The following entries cover 18 crystals that contain lithium. Their minimum direct gap and effective electron mass are calculated values, obtained with PBE in CP2K 2026.2. All structures used here had first been relaxed with PBEsol.

```
crystal,structure,minimum direct gap (eV),electron mass (mₑ)
CaLi2Ta2O7,I4/mmm,2.777,0.44
Li4BrCl3,C2/m,5.633,0.44
NaLiH4N2,Fdd2,2.263,0.45
Li2HCl,R-3m,4.115,0.45
LiAlH4,I4_1/a,3.992,0.48
KLiTa2O6,Pmm2,2.313,0.49
KLiTa2O6,R32,2.606,0.50
Li6AsClO5,F-43m,3.849,0.57
LiSbO2,C2/c,2.041,0.59
Li2TaSbO6,R-3,3.390,0.63
Li4Hf2SiGeO10,P-4m2,4.963,0.68
Li2NbSbO6,R-3,3.199,0.69
LiBF4,Cmcm,8.659,0.71
Li2SeO4,Cmcm,3.747,0.75
Li4YTaO6,C2,4.094,0.85
Li4AgF5,I4/mmm,2.637,0.89
LiTa3O8,Pmmn,3.142,1.05
LiRhO2,R-3m,1.480,1.10
```

- No consistent connection between the minimum direct gap and the effective electron mass can be seen among these crystals.
- KLiTa2O6 (R32) and Li4AgF5 have almost the same minimum direct gap (2.606 eV and 2.637 eV), but their effective electron masses differ clearly: 0.50 mₑ against 0.89 mₑ.
- A mean effective electron mass of 0.46 mₑ is found for the 3 crystals that contain hydrogen, and one of 0.69 mₑ for the remainder.